Below are density of states near the Fermi level, mean nearest-neighbour distance and density for 19 crystals that contain tantalum. The values come from PBE+D3(BJ) calculations run in VASP. Mean atomic masses come from the formulas, not from the calculations.

| crystal | structure | DOS within 0.2 eV of the Fermi level (states/eV per atom) | mean atomic mass (u) | mean nearest-neighbour distance (Å) | density (g/cm³) |
|---|---|---|---|---|---|
| Ta2Se | P4/nmm | 0.56 | 147 | 2.715 | 13.417 |
| TaAsI | P-6m2 | 0.52 | 128 | 2.686 | 9.302 |
| TaSnSe4 | P-6m2 | 0.52 | 103 | 2.675 | 7.484 |
| TaSeS | P3m1 | 0.49 | 97 | 2.520 | 8.175 |
| TaWS4 | P2/m | 0.49 | 82 | 2.433 | 7.682 |
| HfTaTe2S2 | P2/m | 0.49 | 113 | 2.597 | 8.023 |
| TaBi2SbBr2 | P-6m2 | 0.47 | 147 | 3.017 | 9.503 |
| TaMoSe3S | P3m1 | 0.44 | 91 | 2.521 | 7.598 |
| TaWSe3S | P3m1 | 0.44 | 106 | 2.523 | 8.796 |
| TaSnTe4 | P2/m | 0.42 | 135 | 2.819 | 7.665 |
| HfTaSe3S | P3m1 | 0.42 | 105 | 2.587 | 7.980 |
| Ta2SiS2 | R-3m | 0.35 | 91 | 2.500 | 8.295 |
| TaSnS4 | P-3m1 | 0.31 | 71 | 2.518 | 5.789 |
| Hf2TaSe4S2 | Cm | 0.30 | 102 | 2.567 | 7.634 |
| TaSbAs2F2 | P-6m2 | 0.27 | 82 | 2.586 | 7.728 |
| TaVS5 | Pmm2 | 0.27 | 56 | 2.237 | 3.909 |
| TaAlSe4 | P2/m | 0.23 | 87 | 2.545 | 6.605 |
| Ta2PdSe2S4 | Cm | 0.15 | 84 | 2.435 | 7.104 |
| Ta2PdS6 | C2/m | 0.14 | 73 | 2.401 | 6.532 |

Sorting by mean nearest-neighbour distance brings out a trend. A larger mean nearest-neighbour distance generally means a higher mean atomic mass. TaSbAs2F2 and TaSeS go against this. TaSbAs2F2 has the larger mean nearest-neighbour distance (2.586 Å against 2.520 Å), yet its mean atomic mass is lower: 82 u against 97 u. Of all entries, TaBi2SbBr2 shows the largest mean nearest-neighbour distance (3.017 Å) and TaVS5 the smallest (2.237 Å).